**The density of states near the Fermi level and work function of films that contain aluminium**

Here I collect 6 films that contain aluminium together with their density of states near the Fermi level and work function. All values come from my own WC calculations in SIESTA.

| crystal | crystal structure | film | DOS within 0.2 eV of the Fermi level (states/eV per atom) | work function (eV) |
|---|---|---|---|---|
| Al4CuPt(100) | I422 | 12.2 Å | 0.415 | 4.17 |
| TiAl2(001) | I4_1/amd | 6.0 Å | 0.439 | 4.03 |
| Al2NiAg(11-20) | R-3m | 8.4 Å | 0.525 | 4.12 |
| Al3Rh(110) | P4/mmm | 8.0 Å | 0.546 | 4.38 |
| Al2CoNi(100) | P2_1 | 13.7 Å | 0.677 | 4.43 |
| AlFe2Ni3(110) | – | 10 Å, Al at the surface | 0.721 | 4.47 |

- If we sort the table by density of states near the Fermi level, Al4CuPt(100) comes at one end with 0.415 states/eV per atom and AlFe2Ni3(110) at the other with 0.721 states/eV per atom.
- If I compare two crystals from the table, the one with the higher density of states near the Fermi level more often than not has the larger work function.
- Not every pair fits. For TiAl2(001) and Al4CuPt(100) the density of states near the Fermi level is 0.439 states/eV per atom and 0.415 states/eV per atom, the work function 4.03 eV and 4.17 eV, so TiAl2(001) has the smaller work function in spite of its higher density of states near the Fermi level.
- If I average the density of states near the Fermi level over the 3 crystals that contain nickel, I get 0.641 states/eV per atom. For the rest the mean is 0.467 states/eV per atom.